# Calculated elastic constant C12, volume per atom and Poisson's ratio of crystals of the Cu3Au type that contain copper

The table lists the elastic constant C12, volume per atom and Poisson's ratio of 11 crystals of the Cu3Au type that contain copper, calculated with PET-OMat-S in UPET.

| crystal | C12 (GPa) | volume per atom (Å³) | Poisson's ratio |
|---|---|---|---|
| NiCu3 | 137.6 | 11.5 | 0.33 |
| CoCu3 | 133.7 | 11.6 | 0.34 |
| FeCu3 | 120.0 | 12.0 | 0.36 |
| Cu3Ge | 100.4 | 12.8 | 0.39 |
| Cu3Pt | 150.9 | 12.8 | 0.34 |
| Cu3Ag | 110.0 | 13.3 | 0.36 |
| Cu3Au | 125.6 | 13.4 | 0.37 |
| Li3Cu | 19.1 | 15.0 | 0.35 |
| CuAg3 | 87.0 | 16.4 | 0.38 |
| CuAu3 | 128.5 | 16.5 | 0.42 |
| Ta3Cu | 178.5 | 16.9 | 0.43 |

The Poisson's ratio is highest for Ta3Cu and lowest for NiCu3. A higher Poisson's ratio generally goes with a larger volume per atom, although not in every case. Cu3Ge and Li3Cu run against this tendency. Cu3Ge has the higher Poisson's ratio of the two (0.39 against 0.35), yet its volume per atom is smaller (12.8 Å³ against 15.0 Å³).